Table of densities for crystals of space group P3m1 that contain tin

PBEsol calculations in VASP 6.6.1 gave the densities listed here for 16 crystals of space group P3m1 that contain tin. The mean atomic mass is not a calculated result but follows from the formula.

```
crystal	mean atomic mass (u)	density (g/cm³)
Au7Pd2Sn3	162.31	15.057
AgAuPdSn	132.49	10.852
Ag7Au2Sn3	125.43	11.087
ZrHfSnSe6	95.81	6.526
Si2GeSn2Pb	95.57	5.597
Sn3C	92.04	6.629
SiGe3Sn2	80.57	5.115
Ge7Sn	78.39	5.378
NbGeSnC	74.06	6.770
SiGe6Sn	72.82	5.082
ZnSnAsP	72.50	5.098
CdSn3O4	66.57	6.086
TiSnS	66.21	5.793
SrSnO3	50.87	6.160
Si3Sn	50.74	3.622
SiGe2SnO8	35.00	2.689
```

The density ranges from 2.689 g/cm³ for SiGe2SnO8 to 15.057 g/cm³ for Au7Pd2Sn3. On the whole, the density is higher where the mean atomic mass is higher. SiGe3Sn2 and SrSnO3 are an exception. With 80.57 u against 50.87 u, SiGe3Sn2 has the higher mean atomic mass, yet its density of 5.115 g/cm³ is lower than the 6.160 g/cm³ of SrSnO3. SiGe3Sn2 is less dense than SrSnO3 despite its heavier atoms, because they take up more room (26.16 Å³ per atom against 13.71 Å³). Averaged over the 3 crystals that contain gold, the density is 12.332 g/cm³. For the others it is 5.427 g/cm³.